**Calculated Poisson's ratio, elastic constant C44 and Young's modulus for crystals of two elements**

We used MACE with MACE-MPA-0 to calculate the Poisson's ratio, elastic constant C44 and Young's modulus of 20 crystals of two elements, and the table summarizes what came out. The column of mean atomic masses is derived from the formulas, not from the calculations.

```
crystal   structure  Poisson's ratio  C44 (GPa)  Young's modulus (GPa)  mean atomic mass (u)
TaCo3    Cu3Au type            0.292     154.18                  301.1                 89.44
AlNi      CsCl type            0.320     117.25                  184.8                 42.84
CoRu      NiAs type            0.282     113.08                  327.3                 80.00
TaFe3         Fm-3m            0.329     100.20                  202.0                 87.12
Ni2Rh     CdI2 type            0.297      96.50                  269.5                 73.43
RuSi      CsCl type            0.329      89.78                  316.7                 64.58
AlCu3    Cu3Au type            0.343      87.58                  125.2                 54.41
ScAl      CsCl type            0.237      84.65                  134.4                 35.97
AlRu      NiAs type            0.321      82.26                  187.3                 64.03
NbNi3    Cu3Au type            0.333      77.50                  199.6                 67.25
SiO2       P4_12_12           -0.155      71.30                   68.2                 20.03
Ni2Si5       P4/mmm            0.314      52.30                  142.3                 36.83
Ti3Ag    Cu3Au type            0.426      45.76                   49.6                 62.87
Ge7Sn         P-43m            0.284      41.40                   83.7                 78.39
VAg3     Cu3Au type            0.363      38.08                   60.1                 93.64
Ca3Cu8        Im-3m            0.286      33.83                   79.4                 57.15
La2As        I4/mmm            0.262      29.30                   81.1                117.58
LiZn7         P-6m2            0.361      24.51                   47.9                 58.07
MgS        wurtzite            0.342      20.46                   51.7                 28.18
TiO2         P3_221            0.300      15.68                   41.2                 26.62
```

Ti3Ag stands out with the highest Poisson's ratio, 0.426, whereas the lowest value, -0.155, is found for SiO2. Across this set, knowing the Poisson's ratio of a crystal says little about its Young's modulus. CoRu and Ca3Cu8 differ little in Poisson's ratio, at 0.282 and 0.286, but clearly in Young's modulus, at 327.3 GPa and 79.4 GPa.